Calculated mean nearest-neighbour distance, band gap, ionisation energy and electron affinity of films that contain lanthanum

This table holds mean nearest-neighbour distance, band gap, ionisation energy and electron affinity for 11 films that contain lanthanum. The calculations used PBEsol as implemented in Quantum ESPRESSO 7.5.

| crystal | crystal structure | film | mean nearest-neighbour distance (Å) | band gap (eV) | ionisation energy (eV) | electron affinity (eV) |
|---|---|---|---|---|---|---|
| LaBC(100) | I4mm | 8.0 Å | 1.835 | 0.38 | 1.960 | 1.578 |
| LaAgO2(11-20) | R-3m | 5.7 Å | 2.078 | 2.16 | 3.856 | 1.692 |
| CaLaAlO4(100) | I4mm | 5.6 Å | 2.012 | 2.18 | 4.038 | 1.861 |
| La2Si3N4O3(100) | P-42_1m | 11.7 Å | 1.774 | 1.89 | 4.082 | 2.191 |
| La2AlGaO6(100) | I4/m | 5.4 Å | 1.949 | 3.32 | 5.815 | 2.492 |
| LaNbO4(010) | C2/c | 5.7 Å | 1.927 | 4.23 | 6.840 | 2.614 |
| La2MgTiO6(11-20) | R-3 | 8.4 Å | 2.009 | 3.16 | 5.972 | 2.816 |
| LaCl3(0001) | P6_3/m | 6.5 Å | 2.774 | 3.76 | 6.784 | 3.024 |
| LaGaO3(100) | – | 8 Å, O at the surface | 2.024 | 2.67 | 6.032 | 3.358 |
| La2CdSnO6(001) | P2_1/c | 9.0 Å | 2.126 | 1.91 | 5.570 | 3.656 |
| LaSbTe(101) | P4/nmm | 7.9 Å | 3.059 | 0.26 | 4.960 | 4.696 |

- The highest ionisation energy is found for LaNbO4(010) (6.840 eV), the lowest ionisation energy for LaBC(100) (1.960 eV).
- Where the ionisation energy is higher, the band gap is usually larger too.
- LaSbTe(101) and LaAgO2(11-20) break the trend. With 4.960 eV, the ionisation energy of LaSbTe(101) is higher than the 3.856 eV of LaAgO2(11-20). The band gap of LaSbTe(101) is smaller, though: 0.26 eV against 2.16 eV.